In the table that follows, 10 crystals that contain scandium are listed together with their minimum direct gaps, as calculated with revPBE in SIESTA 5.4.2. The crystal structures had been relaxed beforehand with PBEsol. Unlike the other quantities, the mean atomic mass follows from the formula and is not a calculated result. Calculations of this kind do not show whether all of these crystals can be made, and some of them exist only on paper.

| crystal | structure | minimum direct gap (eV) | mean atomic mass (u) |
|---|---|---|---|
| ScInN2 | P4/mmm | 1.0 | 46.95 |
| Sc3In2N5 | I4/mmm | 0.6 | 43.45 |
| ScAlInN3 | P3m1 | 2.3 | 38.13 |
| Sc2ZnSnO6 | P-6m2 | 0.7 | 37.00 |
| YScAl2N4 | R-3m | 1.6 | 30.48 |
| ScAl4InN6 | Cm | 3.1 | 29.31 |
| Sc2Al3Ga2N7 | Cm | 2.5 | 29.17 |
| ScAlN2 | P3m1 | 3.3 | 24.99 |
| ScAlO3 | I4/mcm | 2.8 | 23.99 |
| ScAl3O6 | R3 | 5.4 | 22.19 |

- Among the crystals listed, ScAl3O6 has the largest minimum direct gap, at 5.4 eV, whereas the smallest minimum direct gap, 0.6 eV, belongs to Sc3In2N5.
- The minimum direct gap tends to be smaller where the mean atomic mass is higher.
- The tendency does not hold for ScInN2 and Sc3In2N5. Here ScInN2 has the higher mean atomic mass (46.95 u, against 43.45 u for Sc3In2N5), but its minimum direct gap, 1.0 eV, is larger than the 0.6 eV found for Sc3In2N5.
- Averaged over the 7 crystals that contain aluminium, the minimum direct gap amounts to 3.0 eV. For the rest of the table the corresponding mean is 0.8 eV.